Calculated maximum gap near the Fermi level and maximum atomic spin moment of point defects in crystals that contain zinc

Calculations with PBE in Quantum ESPRESSO were carried out for 8 point defects in crystals that contain zinc. The table gives the resulting maximum gap near the Fermi level and maximum atomic spin moment.

| crystal | crystal structure | defect | max. gap near the Fermi level (eV) | max. spin moment of an atom (μB) |
|---|---|---|---|---|
| Mg5Zn2O7 | C2/m | 20% Cu | 1.3 | 0.6 |
| Zn3BeO4 | Cm | 16.7% Cu | 0.6 | 0.5 |
| MgZn2O3 | P6_3mc | N-doped, cell of 36 atoms | 1.2 | 0.5 |
| ZnHgS2 | R3m | S-on-Hg antisite, cell of 28 atoms | 0.4 | 0.5 |
| ZnGa2O4 | spinel | 12.5% N | 1.6 | 0.5 |
| Mg3Zn2CdO6 | Pm | Zn vacancy (site 2 of 2), cell of 23 atoms | 1.4 | 0.4 |
| Mg4ZnO5 | R-3m | Zn vacancy, cell of 39 atoms | 3.5 | 0.2 |
| Li6ZnO4 | P4_2/nmc | H interstitial, cell of 45 atoms | 2.8 | 0.1 |

On the whole, the maximum atomic spin moment is smaller where the maximum gap near the Fermi level is larger, though the tendency is not strict. Comparing Mg5Zn2O7 with 20% Cu with the S-on-Hg antisite in ZnHgS2 gives a counterexample. The maximum gap near the Fermi level is larger for Mg5Zn2O7 with 20% Cu (1.3 eV against 0.4 eV), while the maximum atomic spin moment is larger (0.6 μB against 0.5 μB). The maximum atomic spin moment ranges from 0.1 μB for the H interstitial in Li6ZnO4 to 0.6 μB for Mg5Zn2O7 with 20% Cu.